**Films with (111) faces, calculated density of states near the Fermi level and work function**

We calculated density of states near the Fermi level and work function for 9 films with (111) faces with LDA, using CP2K 2026.2. The table gives the results.

| crystal | crystal structure | film | DOS within 0.2 eV of the Fermi level (states/eV per atom) | work function (eV) |
|---|---|---|---|---|
| Ni3Ge(111) | Cu3Au type | 6.1 Å | 1.23 | 5.005 |
| Co(111) | fcc | 4.0 Å | 0.79 | 4.941 |
| SnSb2(111) | – | 8 Å, Sb at the surface | 0.66 | 4.799 |
| ScZr2(111) | – | 8 Å, Zr at the surface | 2.16 | 4.603 |
| Te(111) | Pm-3m | 3.6 Å | 0.79 | 4.285 |
| Ni3Bi2As4(111) | – | 10 Å, Bi at the surface | 0.64 | 4.207 |
| V2Cr7(111) | – | 7 Å, V at the surface | 1.03 | 3.997 |
| Cr(111) | – | 7 Å, Cr at the surface | 0.88 | 3.791 |
| Sc(111) | – | 8 Å, Sc at the surface | 2.35 | 3.634 |

There is no evident relation between the density of states near the Fermi level and the work function among the crystals listed. The work function is largest for Ni3Ge(111), at 5.005 eV, and smallest for Sc(111), at 3.634 eV.